### Crystals of four elements and their minimum direct gap and volume per atom

This table covers minimum direct gap and volume per atom for 19 crystals of four elements. The numbers come from calculations. They were run in VASP 6.6.1 with PBE. The mean atomic mass is known from the formula alone. The calculations do not produce it.

```
crystal     structure  minimum direct gap (eV)  mean atomic mass (u)  volume per atom (Å³)
HfTeH2O6          R-3                      2.6                    40                  9.31
LiSiBO4           I-4                      6.9                    16                  9.72
TiZn2GeO6          R3                      2.7                    35                 10.52
LaAl2SbO6         R32                      1.9                    41                 10.97
La2Al3BiO9       Cmmm                      3.4                    47                 11.02
Li2AlGaO4      C222_1                      3.8                    22                 11.16
Mg2ZrHfO6        I4/m                      2.0                    41                 12.55
LaScAlN3         I4mm                      0.4                    42                 13.47
KYHf2O6        P4/mmm                      3.4                    58                 13.68
ScNbPb2O6        Pmm2                      2.4                    65                 14.44
TiSnS2O2         Cmmm                      0.6                    44                 16.16
BaTiSO2        P4/mmm                      0.9                    50                 16.42
ScGa2InS6       P-3m1                      0.3                    49                 21.46
Na2Bi2SeO3       Imm2                      1.7                    74                 21.54
AlGa3InAs5       Imm2                      0.2                    73                 24.82
Na6AsPSe8         P-4                      0.7                    55                 25.46
Al2GaSb2As       P3m1                      0.3                    74                 27.87
Rb2LiBiCl6     P4/mmm                      1.5                    60                 32.32
MgCdHg2Te4       Pmm2                      0.2                   131                 36.08
```

Consider the crystals that contain lithium. There are 3 of them. On average their minimum direct gap is 4.1 eV, against 1.5 eV for the others. Compare the minimum direct gap with the volume per atom. Crystals with a larger minimum direct gap mostly have a smaller volume per atom. This is a tendency, not a rule. KYHf2O6 and LaAl2SbO6 break this trend. KYHf2O6 has the larger minimum direct gap of the two, 3.4 eV against 1.9 eV. Yet its volume per atom is larger: 13.68 Å³ against 10.97 Å³.

Calculations like these leave one question open. Can each crystal actually be made? They do not say, and some crystals here are only predicted.